We ran LDA calculations in GPAW 26.7.0 on 11 crystals that contain barium and collected their density of states near the Fermi level and Fermi velocity in the table below. The crystal structures were relaxed beforehand with r2SCAN, not with the method used for these values. Unlike the other columns, the mean atomic mass is simply worked out from the formula.

```
crystal           mean atomic mass (u)  DOS within 0.2 eV of the Fermi level (states/eV per atom)  mean Fermi velocity (×10⁵ m/s)
BaAlSi (P-6m2)                    64.1                                                       0.55                            4.50
BaSi2 (P6/mmm)                    64.5                                                       0.59                            5.61
BaNiCu2 (R3m)                     80.8                                                       0.57                            4.64
BaZn2Ni (R3m)                     81.7                                                       0.67                            4.55
BaMg2Pb (P4/mmm)                  98.3                                                       0.67                            4.96
BaPbNCl (Pmm2)                    98.5                                                       0.29                            3.89
BaHfAs2 (R-3m)                   116.4                                                       0.19                            5.65
Ba3Ni (Cmmm)                     117.7                                                       0.81                            3.02
Ba3Co (Cmmm)                     117.7                                                       1.11                            2.31
Ba3Cu (Cmmm)                     118.9                                                       1.32                            2.20
BaNiIr2 (R3m)                    145.1                                                       1.02                            1.11
```

Of all the entries, BaHfAs2 has the highest Fermi velocity, at 5.65 ×10⁵ m/s, and BaNiIr2 has the lowest, at 1.11 ×10⁵ m/s. Crystals with a higher Fermi velocity tend to have a lower density of states near the Fermi level, though this is a tendency and not a strict rule. Take BaMg2Pb (Fermi velocity 4.96 ×10⁵ m/s, density of states near the Fermi level 0.67 states/eV per atom) and BaPbNCl (Fermi velocity 3.89 ×10⁵ m/s, density of states near the Fermi level 0.29 states/eV per atom). The first has the higher Fermi velocity, but its density of states near the Fermi level is higher, which goes against the trend. BaSi2 and BaAlSi likewise do not follow the tendency. Although BaSi2 has the higher Fermi velocity of the two (5.61 ×10⁵ m/s versus 4.50 ×10⁵ m/s), BaSi2 has a higher density of states near the Fermi level, with 0.59 states/eV per atom versus 0.55 states/eV per atom for BaAlSi.